Below are the mean nearest-neighbour distance and minimum direct gap of 9 crystals with the rock-salt structure, all computed with SCAN using VASP 6.6.1.

| crystal | mean nearest-neighbour distance (Å) | minimum direct gap (eV) |
|---|---|---|
| LiF | 1.987 | 10.4 |
| CsF | 2.995 | 6.2 |
| SrSe | 3.134 | 3.2 |
| KF | 2.648 | 6.9 |
| CsBr | 3.642 | 4.9 |
| LiCl | 2.533 | 7.6 |
| NaF | 2.274 | 7.4 |
| RbF | 2.806 | 6.5 |
| NaCl | 2.776 | 6.1 |

CsBr tops the table in mean nearest-neighbour distance with 3.642 Å, while LiF is at the bottom with 1.987 Å. On the whole, the minimum direct gap is smaller where the mean nearest-neighbour distance is larger. CsF goes against this: its mean nearest-neighbour distance is larger than that of NaCl (2.995 Å against 2.776 Å), yet its minimum direct gap is larger (6.2 eV against 6.1 eV). With one element replaced by the next in its group, the mean nearest-neighbour distance goes up each time: LiF 1.987 Å, NaF 2.274 Å, KF 2.648 Å, RbF 2.806 Å, CsF 2.995 Å.